## Crystals that contain oxygen: calculated band gap and effective electron mass

Table 1 gives calculated values of band gap and effective electron mass for 7 crystals that contain oxygen. The calculations used PBEsol and were run in GPAW 26.7.0. The mean atomic mass is included for reference. It is obtained from the formula rather than computed.

\begin{tabular}{lrrr}
\hline
crystal & band gap (eV) & mean atomic mass (u) & electron mass (mₑ) \\
\hline
Ba5CdO6 (Pmmm) & 1.40 & 74.6 & 0.428 \\
RbLaSn2O6 (P4/mmm) & 1.34 & 55.8 & 0.201 \\
GaInO3 (P6\_3/mmc) & 1.38 & 46.5 & 0.182 \\
Y3ScO6 (R3) & 4.55 & 40.8 & 0.660 \\
BaGeP2O8 (C2/m) & 4.43 & 33.3 & 0.651 \\
Na2MgGeO4 (Pmm2) & 0.33 & 25.9 & 0.256 \\
Li8SiGeO8 (Amm2) & 4.37 & 15.8 & 0.626 \\
\hline
\end{tabular}

In most cases, a larger effective electron mass goes with a larger band gap. One exception concerns Na2MgGeO4 and GaInO3. Of the two, Na2MgGeO4 has the larger effective electron mass, at 0.256 mₑ compared with 0.182 mₑ. Its band gap of 0.33 eV is nevertheless smaller than the 1.38 eV found for GaInO3. Of the crystals listed, Y3ScO6 has the largest band gap, at 4.55 eV. The smallest band gap belongs to Na2MgGeO4, at 0.33 eV.